Table of maximum atomic spin moment and maximum gap near the Fermi level for point defects in crystals that contain silicon

Here is a table of 9 point defects in crystals that contain silicon with their maximum atomic spin moment and maximum gap near the Fermi level, all calculated with HSE06 in VASP. All structures used here come from an earlier relaxation with r2SCAN.

```
crystal     crystal structure                                      defect  max. spin moment of an atom (μB)  max. gap near the Fermi level (eV)
Si3Ge3N8                   Cc  Ge vacancy (site 1 of 3), cell of 27 atoms                               0.7                               2.768
SiC               zinc blende                  Mn-doped, cell of 32 atoms                               3.4                               1.389
CdCu2SiTe4              I-42m                  Br-doped, cell of 32 atoms                               0.2                               0.754
Ni2SiO4                spinel                  Se-doped, cell of 28 atoms                               1.7                               2.484
Y2Si2O7                  C2/m                  Sr-doped, cell of 33 atoms                               0.3                               5.812
SiO2                    I-42d                                    12.5% Fe                               3.4                               2.337
SiBiTe3                     –  Si-on-Bi antisite, sheet, cell of 30 atoms                               0.1                               0.802
Si2Ge3SnN8                 Pm            N interstitial, cell of 29 atoms                               0.4                               2.515
Si3N4                  P6_3/m                  Zn-doped, cell of 28 atoms                               0.5                               3.978
```

In this table there is no clear relation between the maximum atomic spin moment and the maximum gap near the Fermi level. The maximum gap near the Fermi level is largest for Sr-doped Y2Si2O7, with 5.812 eV, and smallest for Br-doped CdCu2SiTe4, with 0.754 eV. Splitting the table helps here: the 3 crystals that contain oxygen average 3.544 eV in maximum gap near the Fermi level, the others 2.034 eV.